**Computed elastic constant C33, Poisson's ratio and elastic constant C44 for a set of crystals of three elements**

The table below gives the elastic constant C33, Poisson's ratio and elastic constant C44 of 13 crystals of three elements, as calculated with PBE in VASP.

```
crystal	C33 (GPa)	Poisson's ratio	C44 (GPa)
ScAlN2 (P4/mmm)	369	0.190	196.4
Al3GaO6 (R-3)	313	0.245	79.6
YAl2N3 (P-3m1)	476	0.258	118.9
CsRbBr2 (P4/mmm)	30	0.287	4.0
Zn2TeS (R3m)	105	0.289	22.4
TaNbN (P3m1)	417	0.294	112.9
CaPdBr6 (R-3)	39	0.304	12.4
Al2AsN (P3m1)	210	0.306	43.9
HgCdTe2 (P3m1)	62	0.336	10.5
MgCdTe2 (P3m1)	59	0.340	10.5
ZnCd2S3 (P3m1)	106	0.341	17.5
MgHg2N2 (P-3m1)	139	0.342	28.6
YInN2 (P-4m2)	132	0.361	44.6
```

A tendency is apparent: the elastic constant C33 is mostly higher in those crystals where the elastic constant C44 is higher. Compare CaPdBr6 and HgCdTe2: the elastic constant C44 is higher for CaPdBr6 (12.4 GPa against 10.5 GPa), whereas the elastic constant C33 of CaPdBr6 is lower (39 GPa against 62 GPa). This does not follow the tendency.

At the upper end of the range in elastic constant C44 stands ScAlN2, with 196.4 GPa. At the lower end stands CsRbBr2, with 4.0 GPa. Taking separately the 4 crystals that contain aluminium, one obtains a mean elastic constant C44 of 109.7 GPa. The remaining crystals give 29.3 GPa.